The electron affinity, ionisation energy and minimum direct gap listed here for 12 films that contain rubidium are calculated values (HSE06, VASP 6.6.1). Before the property calculations, each structure was relaxed with PBEsol.

| crystal | crystal structure | film | electron affinity (eV) | ionisation energy (eV) | minimum direct gap (eV) |
|---|---|---|---|---|---|
| CsRb3CuIrC4(11-20) | P3m1 | 10.9 Å | 1.17 | 2.2 | 0.99 |
| Rb3Tl2AuS3(100) | – | 10 Å, Tl at the surface | 4.27 | 5.0 | 1.07 |
| RbKZn2P2(11-20) | – | 8 Å, Rb at the surface | 1.80 | 3.8 | 2.04 |
| RbAg2Br3(001) | – | 10 Å, Ag at the surface | 4.90 | 7.5 | 2.84 |
| RbLiSe(100) | P4/nmm | 20.5 Å | 1.54 | 4.5 | 3.07 |
| RbLaS2(11-20) | R-3m | 8.5 Å | 1.44 | 4.9 | 3.48 |
| RbI(110) | CsCl type | 9.2 Å | 1.48 | 5.6 | 4.10 |
| RbBr(110) | CsCl type | 8.6 Å | 1.29 | 5.9 | 4.65 |
| Rb2CaH3Br(001) | – | 15 Å, Br at the surface | 1.80 | 6.6 | 5.02 |
| CsRbCl2(001) | – | 14 Å, Rb at the surface | 1.12 | 7.0 | 5.90 |
| CsRbTiF6(11-20) | P3m1 | 6.0 Å | 2.06 | 9.2 | 7.17 |
| CsRbSnF6(11-20) | P3m1 | 9.3 Å | 2.49 | 9.8 | 7.34 |

No crystal in the table exceeds CsRbSnF6(11-20) in minimum direct gap (7.34 eV), and none falls below CsRb3CuIrC4(11-20) (0.99 eV). In this table, a higher ionisation energy usually comes with a larger minimum direct gap.

An exception: RbAg2Br3(001) has a higher ionisation energy than RbI(110) (7.5 eV against 5.6 eV), yet its minimum direct gap is smaller (2.84 eV against 4.10 eV). If the table is split, the 4 crystals that contain caesium come to a mean minimum direct gap of 5.35 eV, the rest to 3.28 eV.